Calculated band gaps for crystals of three elements

Listed below are the band gaps of 17 crystals of three elements, as calculated with PBEsol in PySCF. Before these calculations, all structures were relaxed with HSE06. Unlike the other columns, the mean atomic mass is simply worked out from the formula.

```
crystal          structure  mean atomic mass (u)  band gap (eV)
CsRbS               P4/nmm                  83.5           1.77
IrSbSe               P2_13                 131.0           1.15
SrCaO2               P-3m1                  39.9           3.03
BaTiO3                 R3m                  46.6           2.46
ZrSnO4                Pmmn                  45.7           1.93
LaNbS4                C2/c                  60.0           0.40
AlAgS2                P3m1                  49.7           1.65
CdGeP2               I-42d                  61.7           0.79
BaZrO3    cubic perovskite                  55.3           3.06
BaGa2O4             P6_322                  48.7           3.01
Ba2HfSe4            I4/mmm                 109.9           0.36
RhSbSe               P2_13                 101.2           0.77
RbKS                P4/nmm                  52.2           2.01
SrZrO3              I4/mcm                  45.4           3.61
RbLiS               P4/nmm                  41.5           2.64
BaAgP             P6_3/mmc                  92.1           0.00
ZrSnO4               P-4m2                  45.7           1.96
```

On the whole, a higher mean atomic mass tends to come with a smaller band gap. An exception: BaZrO3 has a mean atomic mass of 55.3 u and ZrSnO4 (Pmmn) one of 45.7 u, so the mean atomic mass of BaZrO3 is higher. Even so, the band gap of BaZrO3 (3.06 eV) is larger than that of ZrSnO4 (Pmmn) (1.93 eV). SrZrO3 has the largest band gap of all entries (3.61 eV), while BaAgP has the smallest (0.00 eV). Averaged over the 7 crystals that contain oxygen, the band gap is 2.72 eV. For the remaining crystals the mean is 1.15 eV. ZrSnO4 (Pmmn) and SrZrO3 have nearly the same mean atomic mass (45.7 u and 45.4 u), but clearly different values of the band gap: 1.93 eV and 3.61 eV.